# Crystals that contain tellurium compared by Young's modulus and transverse speed of sound

For 20 crystals that contain tellurium, the table gives Young's modulus and transverse speed of sound. Everything in it was computed with Stillinger-Weber in LAMMPS 22 Jul 2025.

| crystal | Young's modulus (GPa) | transverse speed of sound (km/s) |
|---|---|---|
| Zn3CdTeS3 (P3m1) | 101.0 | 2.84 |
| Zn4TeSe2S (Pm) | 88.4 | 2.59 |
| Zn3TeSe2 (Imm2) | 86.5 | 2.48 |
| Zn5HgTe3Se3 (P3m1) | 69.8 | 2.08 |
| Zn2Cd3Te2Se2S (Cm) | 69.4 | 2.19 |
| Zn4Te3Se (I-42m) | 68.4 | 2.15 |
| Zn3CdTe3Se (P3m1) | 58.1 | 1.97 |
| ZnCd4Te4Se (I-4m2) | 55.9 | 1.92 |
| Cd3HgTe3S (Imm2) | 55.4 | 1.84 |
| Cd6Te5Se (Cm) | 55.0 | 1.91 |
| Cd5Hg3Te6SeS (P1) | 51.6 | 1.72 |
| Hg4TeSeS2 (Pmm2) | 51.1 | 1.54 |
| ZnCd2HgTe4 (P3m1) | 49.1 | 1.70 |
| Hg3TeS2 (I-4m2) | 48.4 | 1.50 |
| Cd2Hg2Te3Se (R3m) | 47.9 | 1.61 |
| ZnCdHg3Te4Se (Cm) | 46.6 | 1.55 |
| CdHg3Te3Se (Cm) | 45.3 | 1.50 |
| HgCdTe2 (R3m) | 45.2 | 1.57 |
| ZnHg2Te3 (Cc) | 43.1 | 1.47 |
| Hg6Te5S (P-4m2) | 41.4 | 1.38 |

Crystals with a higher Young's modulus mostly have a higher transverse speed of sound as well, though not in every case. Hg3TeS2 and HgCdTe2 go against it. The Young's modulus of Hg3TeS2 is higher than that of HgCdTe2 (48.4 GPa and 45.2 GPa), but the transverse speed of sound of Hg3TeS2 is lower: 1.50 km/s compared with 1.57 km/s. The transverse speed of sound ranges from 1.38 km/s for Hg6Te5S up to 2.84 km/s for Zn3CdTeS3.